To get a feel for how such data can be read, we start from a table of 12 crystals that contain lead. Their mean nearest-neighbour distance and formation energy were calculated with PET-OMAD-S+D3(BJ) in UPET.

```json
[
  {"crystal": "Si5PbC6", "structure": "Cm", "mean nearest-neighbour distance (Å)": 1.89, "formation energy (eV/atom)": 0.1121},
  {"crystal": "SiGePbN4", "structure": "Pm", "mean nearest-neighbour distance (Å)": 1.87, "formation energy (eV/atom)": -0.0276},
  {"crystal": "CaMgPb2P4", "structure": "P222_1", "mean nearest-neighbour distance (Å)": 2.58, "formation energy (eV/atom)": -0.0369},
  {"crystal": "CaMgPb2P4", "structure": "I-4", "mean nearest-neighbour distance (Å)": 2.58, "formation energy (eV/atom)": -0.0399},
  {"crystal": "Zn4PbSe5", "structure": "R3m", "mean nearest-neighbour distance (Å)": 2.46, "formation energy (eV/atom)": -0.4913},
  {"crystal": "SiSnPb2Cl12", "structure": "C2", "mean nearest-neighbour distance (Å)": 2.40, "formation energy (eV/atom)": -1.1356},
  {"crystal": "Cs2SnPbI6", "structure": "Pmc2_1", "mean nearest-neighbour distance (Å)": 3.22, "formation energy (eV/atom)": -1.3197},
  {"crystal": "CsPbIBr2", "structure": "Amm2", "mean nearest-neighbour distance (Å)": 3.10, "formation energy (eV/atom)": -1.4023},
  {"crystal": "CsPbBr3", "structure": "Pnma", "mean nearest-neighbour distance (Å)": 3.05, "formation energy (eV/atom)": -1.5381},
  {"crystal": "CsRbPb2Cl6", "structure": "P4/mmm", "mean nearest-neighbour distance (Å)": 3.00, "formation energy (eV/atom)": -1.5702},
  {"crystal": "Cs2Pb2BrCl5", "structure": "I4/mmm", "mean nearest-neighbour distance (Å)": 3.02, "formation energy (eV/atom)": -1.5857},
  {"crystal": "CsPbCl3", "structure": "Pnma", "mean nearest-neighbour distance (Å)": 2.91, "formation energy (eV/atom)": -1.6421}
]
```

If we sort the table by formation energy, Si5PbC6 comes out on top with 0.1121 eV/atom, and CsPbCl3 sits at the bottom with -1.6421 eV/atom. As a rule of thumb for this table, a higher formation energy mostly comes with a smaller mean nearest-neighbour distance, even if not every pair of crystals follows it.

We should not expect the rule to hold for every pair. For Cs2SnPbI6 and CsPbCl3, the formation energy values are -1.3197 eV/atom and -1.6421 eV/atom, so Cs2SnPbI6 has the higher one, but the mean nearest-neighbour distance values are 3.22 Å and 2.91 Å, and the mean nearest-neighbour distance of Cs2SnPbI6 is larger. The mean formation energy is -1.5097 eV/atom for the 6 crystals that contain caesium and -0.2699 eV/atom for the crystals that remain.